Density of states near the Fermi level, surface energy, work function and mean nearest-neighbour distance of films that contain thorium

Here we collect 9 films that contain thorium together with their density of states near the Fermi level, surface energy, work function and mean nearest-neighbour distance. Every value was calculated with PBEsol, using the unnamed plane-wave code.

| crystal | crystal structure | film | DOS within 0.2 eV of the Fermi level (states/eV per atom) | surface energy (J/m²) | work function (eV) | mean nearest-neighbour distance (Å) |
|---|---|---|---|---|---|---|
| Th2Ga(101) | I4/mcm | 9.1 Å | 1.160 | 1.378 | 3.28 | 3.0161 |
| Th3Ge2(101) | P4/mbm | 5.5 Å | 1.255 | 1.631 | 3.30 | 2.8465 |
| Th2Al(101) | I4/mcm | 9.0 Å | 1.206 | 1.395 | 3.35 | 3.0283 |
| ThTl3(111) | Cu3Au type | 5.5 Å | 1.025 | 0.887 | 3.65 | 3.0966 |
| ThGaSi(100) | I-4m2 | 8.3 Å | 0.636 | 1.368 | 3.89 | 2.6359 |
| ThMn2Ge2(100) | I4/mmm | 8.0 Å | 0.756 | 1.919 | 4.13 | 2.5054 |
| ThOs2Si2(100) | I4/mmm | 8.4 Å | 0.739 | 2.491 | 4.34 | 2.5082 |
| ThPt2Si2(100) | P4/nmm | 4.3 Å | 0.675 | 1.648 | 4.37 | 2.5303 |
| ThB12(001) | Fm-3m | 7.6 Å | 0.399 | 3.776 | 5.02 | 1.7613 |

On the whole, the surface energy is lower where the mean nearest-neighbour distance is larger, although this is a tendency and not a strict rule. One exception: Th2Al(101) has a larger mean nearest-neighbour distance than ThGaSi(100) (3.0283 Å against 2.6359 Å), while its surface energy is higher (1.395 J/m² against 1.368 J/m²). Of all the crystals in the table, ThTl3(111) has the largest mean nearest-neighbour distance, 3.0966 Å, and ThB12(001) the smallest, 1.7613 Å.